Maximum atomic spin moment and density of states near the Fermi level across point defects in crystals that contain iron

We look at 10 point defects in crystals that contain iron. Their maximum atomic spin moment and density of states near the Fermi level were calculated with PBE. The code was the unnamed code.

```
crystal,crystal structure,defect,max. spin moment of an atom (μB),DOS within 0.4 eV of the Fermi level (states/eV per atom)
FeReAs,P-62m,"P-doped, cell of 27 atoms",0.355,0.8
FeCo2MoP2,P-62m,"N interstitial, cell of 37 atoms",1.784,0.8
FeGe,P6/mmm,"C interstitial, cell of 37 atoms",1.805,0.7
Fe3Ge,Cu3Au type,"Ge vacancy, cell of 31 atoms",2.351,0.7
Al3FeCo4,Im-3m,"Pt-doped, cell of 32 atoms",2.687,0.5
Fe3Co4Ni5,Pmmm,10% Ga,2.722,0.9
Fe3Co5Pt2,P4/mmm,16.7% Ga,2.787,0.9
Fe2Ni3,R-3m,4.76% Mn,3.223,1.2
FePt3,P4/mmm,"N interstitial, cell of 33 atoms",3.326,0.9
FeRuBi2O6,R3,"Li interstitial, cell of 31 atoms",3.358,0.5
```

The maximum atomic spin moment ranges from 0.355 μB for P-doped FeReAs to 3.358 μB for the Li interstitial in FeRuBi2O6. There is no clear link between maximum atomic spin moment and density of states near the Fermi level in these data. The maximum atomic spin moment of Pt-doped Al3FeCo4 is 2.687 μB. For Fe3Co4Ni5 with 10% Ga, it is 2.722 μB, nearly the same. But the density of states near the Fermi level values are 0.5 states/eV per atom and 0.9 states/eV per atom.